The mean nearest-neighbour distance and surface energy of films that contain aluminium

For 17 films that contain aluminium, the table gives the mean nearest-neighbour distance and surface energy. These are calculated values, obtained with EAM in LAMMPS.

| crystal | crystal structure | film | mean nearest-neighbour distance (Å) | surface energy (J/m²) |
|---|---|---|---|---|
| Al3Co(11-20) | R-3m | 7.0 Å | 2.4984 | 1.838 |
| AlCu(11-20) | R-3m | 5.6 Å | 2.5564 | 1.427 |
| Al2Ni(11-20) | P-3m1 | 11.1 Å | 2.4599 | 1.424 |
| Al3Co2Ag2(010) | Cm | 4.3 Å | 2.5983 | 1.384 |
| Al2CuAg(100) | Imm2 | 4.4 Å | 2.6564 | 1.347 |
| Al2Cu(10-10) | P-3m1 | 12.3 Å | 2.6516 | 1.284 |
| Al2CuAg2(001) | Immm | 13.6 Å | 2.7196 | 1.245 |
| Al3Cu(010) | R-3m | 4.2 Å | 2.5808 | 1.231 |
| TiAl(110) | P4/mmm | 12.0 Å | 2.8086 | 1.177 |
| Al6Ag(100) | C2/m | 4.3 Å | 2.7149 | 1.139 |
| TiAl2(100) | Cmmm | 11.8 Å | 2.8098 | 1.048 |
| Al7Cu(110) | Pmmm | 4.6 Å | 2.7367 | 1.027 |
| ZrAl3(100) | I4/mmm | 8.0 Å | 2.8800 | 1.023 |
| AlAg(001) | I4_1/amd | 6.3 Å | 2.8104 | 0.991 |
| Al5Ag(001) | P2/m | 6.9 Å | 2.8137 | 0.976 |
| Al3Ag(111) | Cu3Au type | 9.4 Å | 2.8192 | 0.953 |
| MgAl(10-10) | R-3m | 5.3 Å | 2.8469 | 0.757 |

In this table, ZrAl3(100) has the largest mean nearest-neighbour distance, at 2.8800 Å, and Al2Ni(11-20) the smallest, at 2.4599 Å. As a rule, the mean nearest-neighbour distance is smaller where the surface energy is higher, with some exceptions. One exception is Al2CuAg(100), with a surface energy of 1.347 J/m² and a mean nearest-neighbour distance of 2.6564 Å, compared with Al3Cu(010), with a surface energy of 1.231 J/m² and a mean nearest-neighbour distance of 2.5808 Å. Its surface energy is higher, but its mean nearest-neighbour distance is larger. Comparing ZrAl3(100) with Al5Ag(001) gives a further exception. The surface energy is higher for ZrAl3(100) (1.023 J/m² against 0.976 J/m²), but the mean nearest-neighbour distance of ZrAl3(100) is larger (2.8800 Å against 2.8137 Å).